Given below are formation energy, effective electron mass and mean nearest-neighbour distance of 13 crystals of space group P6_3/mmc, as calculated with r2SCAN using VASP 6.6.1. The mean atomic mass is given by the chemical formula alone and was not calculated.

```
crystal    formation energy (eV/atom)  mean atomic mass (u)  electron mass (mₑ)  mean nearest-neighbour distance (Å)
LiTaO2                          -2.62                 54.97                1.63                               2.1140
SrTiO3                          -3.45                 36.70                0.69                               2.0880
LiYO2                           -3.12                 31.96                0.53                               1.9045
NaS                             -1.03                 27.52                0.52                               2.5104
YAuO2                           -2.50                 79.47                0.47                               2.0871
BaPtS3                          -1.19                 85.72                0.42                               2.5868
YAlO3                           -3.59                 32.78                0.41                               1.9298
LiInO2                          -1.86                 38.44                0.33                               1.8797
LiAlC                           -0.05                 15.31                0.30                               2.1866
LiGaC                            0.15                 29.56                0.28                               2.2018
Zn4AlGaO7                       -2.05                 36.17                0.28                               1.9373
LiBC                            -0.51                  9.92                0.20                               1.8410
LiInC                            0.59                 44.59                0.05                               2.3995
```

A larger effective electron mass mostly goes with a lower formation energy here. Compare LiTaO2 (effective electron mass 1.63 mₑ, formation energy -2.62 eV/atom) with YAlO3 (effective electron mass 0.41 mₑ, formation energy -3.59 eV/atom). LiTaO2 has the larger effective electron mass, yet the higher formation energy. The 4 crystals that contain carbon have a mean effective electron mass of 0.21 mₑ, the others a mean of 0.59 mₑ. For LiYO2 and NaS, the effective electron mass is nearly identical (0.53 mₑ, 0.52 mₑ), while the formation energy is clearly different (-3.12 eV/atom, -1.03 eV/atom). Of all entries, LiTaO2 has the largest effective electron mass (1.63 mₑ) and LiInC the smallest (0.05 mₑ).